Computed values of distance to the site's neighbours and change in volume per atom for point defects in crystals that contain carbon

The table below lists the distance to the site's neighbours and change in volume per atom of 12 point defects in crystals that contain carbon, all of which I calculated with PBEsol in the unnamed code.

| crystal | crystal structure | defect | mean distance to neighbours (Å) | change in volume (%) |
|---|---|---|---|---|
| Nb4SiC3 | P6_3/mmc | 12.5% Hf | 2.222 | 1.2 |
| VGaC2 | P3m1 | Ge-doped, cell of 32 atoms | 1.989 | 0.0 |
| Si6GeC5 | Pmm2 | 4.17% Ga | 1.989 | 0.7 |
| Zr3HfCN3 | Amm2 | Ti-doped, cell of 32 atoms | 2.235 | −0.9 |
| WMoC | P2_12_12 | 25% P | 2.317 | 7.6 |
| SiC | zinc blende | 6.25% V | 1.947 | 0.8 |
| Ga2Mo2C | P6_3/mmc | Si-doped, cell of 40 atoms | 2.834 | −0.2 |
| Si3C2 | Cm | 16.7% B | 1.597 | −7.8 |
| HfC | rock salt | 12.5% F | 2.403 | 0.8 |
| WMoC2 | Pmm2 | 25% Nb | 2.225 | 1.3 |
| Ti8C5 | R-3m | Si-doped, cell of 26 atoms | 2.304 | 3.7 |
| CO2 | P3_121 | Al-doped, cell of 54 atoms | 1.700 | 4.7 |

I could not find any clear relation between the distance to the site's neighbours and the change in volume per atom in this table. I found the largest change in volume per atom for WMoC with 25% P, at 7.6 %, while the smallest belongs to Si3C2 with 16.7% B, at −7.8 %.